For 10 crystals that contain lanthanum, we calculated the density of states near the Fermi level and net spin moment per atom with WC, using SIESTA 5.4.2, and the results are collected in the table below. The crystal structures used here had been relaxed beforehand with a different method, PBE. The column for mean atomic mass is derived from each formula and does not depend on the calculations.

| crystal | DOS within 0.2 eV of the Fermi level (states/eV per atom) | net moment per atom (μB) | mean atomic mass (u) |
|---|---|---|---|
| LaCo5 (P6/mmm) | 1.658 | 1.17 | 72 |
| LaMn2Si2 (I4/mmm) | 0.619 | 0.74 | 61 |
| LaFeO3 (R-3c) | 0.524 | 0.68 | 49 |
| LaFeSO2 (P4/mmm) | 0.534 | 0.67 | 52 |
| KLaCr2O6 (P4/mmm) | 0.478 | 0.40 | 38 |
| LaVSO2 (P4/mmm) | 0.538 | 0.30 | 51 |
| LaCoO3 (R-3c) | 0.805 | 0.30 | 49 |
| KLaV2O6 (P4/mmm) | 0.312 | 0.16 | 38 |
| LaCoPO (P4/nmm) | 0.327 | 0.13 | 61 |
| LaNiO3 (R-3c) | 0.377 | 0.09 | 49 |

There is a broad tendency for the net spin moment per atom to be larger in crystals whose density of states near the Fermi level is higher. Compare LaCoO3 with LaFeO3. The density of states near the Fermi level is higher for LaCoO3 (0.805 states/eV per atom against 0.524 states/eV per atom), but the net spin moment per atom of LaCoO3 is smaller (0.30 μB against 0.68 μB). The values of the net spin moment per atom span from 0.09 μB, found for LaNiO3, to 1.17 μB, found for LaCo5.